### A table of mean nearest-neighbour distance and density for crystals of space group P-3m1

Using VASP with optB86b-vdW, the mean nearest-neighbour distance and density were calculated for 10 crystals of space group P-3m1. The table below shows what came out. Unlike the other columns, the mean atomic mass needs no calculation of this kind. We can work it out from the formula alone.

```
crystal    mean atomic mass (u)  mean nearest-neighbour distance (Å)  density (g/cm³)
Sb2Te3                   125.26                                 3.05              6.2
Ge2Sb2Te5                114.09                                 3.00              6.3
WAsBr                    112.89                                 2.59              9.3
Ga2Ge2Te5                102.52                                 2.84              6.3
WMoSe4                    99.28                                 2.54              8.0
Hf3Se2S4                  91.29                                 2.57              6.6
CoCuSn2                   89.97                                 2.57              8.4
TaNb2C3                   67.13                                 2.23             10.0
Li2InRhO4                 36.95                                 1.86              4.8
SiC2                      17.37                                 1.64              3.1
```

If we compare the density with the mean atomic mass, no clear pattern appears. Knowing one of them here does not tell us much about the other. The density spans a range from 3.1 g/cm³ for SiC2 up to 10.0 g/cm³ for TaNb2C3. These are the lowest and highest values in the table.